Here are density of states near the Fermi level and maximum atomic spin moment for 7 films with (10-11) faces. None of these are measured. They were calculated with HSE06 in the unnamed code. These calculations start from structures relaxed with PBEsol.

| crystal | crystal structure | film | DOS within 0.2 eV of the Fermi level (states/eV per atom) | max. spin moment of an atom (μB) |
|---|---|---|---|---|
| InFe4Sn3(10-11) | – | 8 Å, In at the surface | 0.336 | 3.0 |
| Fe4Sn3Pb(10-11) | – | 8 Å, Pb at the surface | 0.288 | 3.0 |
| FeSn(10-11) | – | 8 Å, Sn at the surface | 0.284 | 3.0 |
| Ni(10-11) | R-3m | 10.5 Å | 0.276 | 1.1 |
| Fe4GeSn3(10-11) | – | 8 Å, Ge at the surface | 0.265 | 2.9 |
| CrB2(10-11) | P6/mmm | 5.8 Å | 0.132 | 1.7 |
| Mn2Al3B10(10-11) | – | 10 Å, Mn at the surface | 0.123 | 3.7 |

The highest density of states near the Fermi level in the table belongs to InFe4Sn3(10-11). The lowest belongs to Mn2Al3B10(10-11). Knowing the maximum atomic spin moment of a crystal here does not help to guess its density of states near the Fermi level. For the 4 crystals that contain tin, the mean density of states near the Fermi level comes to 0.293 states/eV per atom. For all other crystals, it comes to 0.177 states/eV per atom.